**Calculated values of volume per atom, electron mean free path at 300 K, density of states near the Fermi level and electron–phonon coupling constant for crystals that contain iridium**

The following table collects the calculated volume per atom, electron mean free path at 300 K, density of states near the Fermi level and electron–phonon coupling constant of 10 crystals that contain iridium. The calculations were carried out in the unnamed plane-wave code at the PBEsol level.

```
crystal      structure  volume per atom (Å³)  electron mean free path at 300 K (nm)  DOS within 0.2 eV of the Fermi level (states/eV per atom)  electron–phonon coupling λ
IrRu3            P-6m2                 13.50                                      8                                                      0.751                        0.40
CuIr              Pmmn                 13.01                                      5                                                      1.036                        0.38
Cu3Ir         P6_3/mmc                 12.11                                      6                                                      0.945                        0.26
Ti5Ir3          P4/mmm                 14.83                                      5                                                      0.675                        0.64
IrRu3         P6_3/mmc                 13.49                                      8                                                      0.850                        0.40
PtIrW2            Pmm2                 14.86                                      9                                                      0.474                        0.28
YIr2Si2         I4/mmm                 16.15                                     10                                                      0.341                        0.32
Sc3Al3Ga2Ir      P-62m                 17.27                                      9                                                      0.369                        0.22
ScIrSi3           I4mm                 16.04                                      5                                                      0.312                        0.55
Pt3Ir            P-6m2                 14.88                                      3                                                      1.749                        0.95
```

Crystals with a longer electron mean free path at 300 K tend to have a smaller electron–phonon coupling constant. The tendency does not hold for YIr2Si2 and Cu3Ir. With an electron mean free path at 300 K of 10 nm, YIr2Si2 exceeds Cu3Ir (6 nm), but the electron–phonon coupling constant of YIr2Si2, 0.32, is larger than that of Cu3Ir, 0.26. With respect to the electron mean free path at 300 K, the extremes are YIr2Si2 at 10 nm and Pt3Ir at 3 nm.